**Table of lattice parameter c and volume per atom: crystals of space group P6_222**

Below are 8 crystals of space group P6_222. Their lattice parameter c and volume per atom come from LDA calculations run in Quantum ESPRESSO. Unlike the other columns, the mean atomic mass comes from the formula, not from the calculations.

| crystal | c (Å) | volume per atom (Å³) | mean atomic mass (u) |
|---|---|---|---|
| GeO2 | 5.873 | 16.05 | 34.88 |
| NbGe2 | 6.705 | 15.54 | 79.39 |
| TiGe2 | 6.702 | 15.07 | 64.38 |
| VGe2 | 6.487 | 13.85 | 65.40 |
| SiO2 | 5.529 | 13.52 | 20.03 |
| WSi2 | 6.566 | 13.08 | 80.00 |
| MoSi2 | 6.530 | 13.01 | 50.71 |
| CrSi2 | 6.272 | 11.35 | 36.06 |

The lattice parameter c ranges from 5.529 Å for SiO2 up to 6.705 Å for NbGe2. In most cases a crystal whose lattice parameter c is larger than another's also has a mean atomic mass that is higher. One case against the tendency: NbGe2 has a lattice parameter c of 6.705 Å and WSi2 one of 6.566 Å, but the mean atomic mass of NbGe2 (79.39 u) is lower than that of WSi2 (80.00 u).